Table of maximum atomic spin moment and gap between filled and empty levels, point defects in crystals that contain aluminium

For 13 point defects in crystals that contain aluminium, the maximum atomic spin moment and gap between filled and empty levels were calculated in the unnamed plane-wave code with PBE0. The results are tabulated here. All structures had been relaxed with r2SCAN prior to the calculations.

| crystal | crystal structure | defect | max. spin moment of an atom (μB) | gap between filled and empty levels (eV) |
|---|---|---|---|---|
| LaYAl2O6 | R32 | Pb-doped, cell of 40 atoms | 0.16 | 2.0 |
| AlGa2In3N6 | P3m1 | Fe-doped, cell of 36 atoms | 3.76 | 1.9 |
| YAlO3 | R32 | Y interstitial, cell of 41 atoms | 0.13 | 1.8 |
| AlBN2 | Pmc2_1 | Pb-doped, cell of 32 atoms | 0.19 | 1.8 |
| ScAlO3 | R3c | 25% Pb | 0.16 | 1.8 |
| ScAlN2 | Pna2_1 | Al vacancy, cell of 31 atoms | 0.53 | 1.7 |
| YSc3AlN5 | Cm | N interstitial, cell of 51 atoms | 0.16 | 1.6 |
| Al2GaInN4 | Cm | Ga vacancy (site 2 of 2), cell of 31 atoms | 0.57 | 1.1 |
| AlGa4InP6 | R3 | Pb-doped, cell of 24 atoms | 0.13 | 0.7 |
| InAlN2 | I-42d | In vacancy, cell of 31 atoms | 0.18 | 0.0 |
| Al2CoO4 | spinel | Co vacancy, cell of 55 atoms | 2.86 | 0.0 |
| GaAlN2 | P3m1 | 8.33% Zn | 0.24 | 0.0 |
| ZnAlGaO4 | Imma | Au-doped, cell of 28 atoms | 0.40 | 0.0 |

Across these crystals, the maximum atomic spin moment does not follow the gap between filled and empty levels in any clear way.